The table lists the volume per atom and maximum zone-centre phonon frequency without LO shift of 13 crystals that contain indium. All values were calculated with SevenNet-0 in SevenNet 0.13.0.

```
crystal     structure  volume per atom (Å³)  max. phonon at Γ, no LO shift (cm⁻¹)
Al3InO6            Cm                10.875                                   775
InCuSn2O6        Amm2                13.728                                   745
Al3Ga4InN8         Cm                11.781                                   720
AlGa3InN5        Imm2                12.282                                   699
Sc2AlInN4      P4/mmm                11.302                                   537
Ti2InN3         P-3m1                10.658                                   524
AlGa3InP5        Imm2                21.838                                   392
GaIn4As4P        Imm2                27.637                                   294
In3SbAsP         Imm2                30.593                                   274
Cs2InAgBr6      Fm-3m                35.426                                   156
In2Co          I4/mmm                18.808                                   137
In6Pt          P4/mmm                25.725                                   126
InP         rock salt                21.158                                    98
```

Crystals with a higher maximum zone-centre phonon frequency without LO shift mostly have a smaller volume per atom. There are exceptions. Compare InCuSn2O6 and Ti2InN3. InCuSn2O6 has the higher maximum zone-centre phonon frequency without LO shift, 745 cm⁻¹ against 524 cm⁻¹. But its volume per atom is larger, 13.728 Å³ against 10.658 Å³.